Using r2SCAN in the unnamed code, the volume per atom and formation energy were calculated for 9 crystals that contain nitrogen, and these values make up the table below.

```
crystal     structure  volume per atom (Å³)  formation energy (eV/atom)
Ce2AsN           R-3m                20.529                     -1.5016
TiTa2Nb2N5        R3m                10.458                     -1.2305
Ta5WN6             Cm                11.271                     -1.1237
Ti3N           P6_322                13.778                     -1.0921
CaTiN2          P-6m2                13.683                     -1.0623
TiTaNbCN2          Pm                11.309                     -1.0536
CrMo3N4         P-6m2                 9.494                     -0.4616
HfGe5N8           I-4                11.961                     -0.3102
GaIn5N6          P31m                14.801                     -0.1757
```

For these crystals, the volume per atom and the formation energy vary without any clear connection to each other. The mean volume per atom of the other crystals is 14.041 Å³, while the 3 that contain tantalum reach a mean of 11.013 Å³.